The table collects AM05 results from VASP 6.6.1 for the lattice parameters a of 12 crystals with the fluorite structure. The calculations do not produce the mean atomic mass, which follows from the chemical formula.

| crystal | a (Å) | mean atomic mass (u) |
|---|---|---|
| SiO2 | 4.54 | 20 |
| VO2 | 4.70 | 28 |
| LuH2 | 4.97 | 59 |
| HfO2 | 5.02 | 70 |
| ZrO2 | 5.07 | 41 |
| SnO2 | 5.09 | 50 |
| LuN2 | 5.31 | 68 |
| RuSi2 | 5.62 | 52 |
| CoMo2 | 5.66 | 84 |
| TiSi2 | 5.86 | 35 |
| PtSn2 | 6.45 | 144 |
| LuBr2 | 6.81 | 112 |

A higher mean atomic mass largely goes together with a larger lattice parameter a, though not for every pair of crystals. HfO2 departs from this trend: its mean atomic mass is higher than that of TiSi2 (70 u against 35 u), yet its lattice parameter a is smaller (5.02 Å against 5.86 Å). Of all crystals listed, LuBr2 shows the largest lattice parameter a, at 6.81 Å, while SiO2 shows the smallest, at 4.54 Å. The 5 crystals that contain oxygen have a mean lattice parameter a of 4.88 Å, and the others one of 5.81 Å.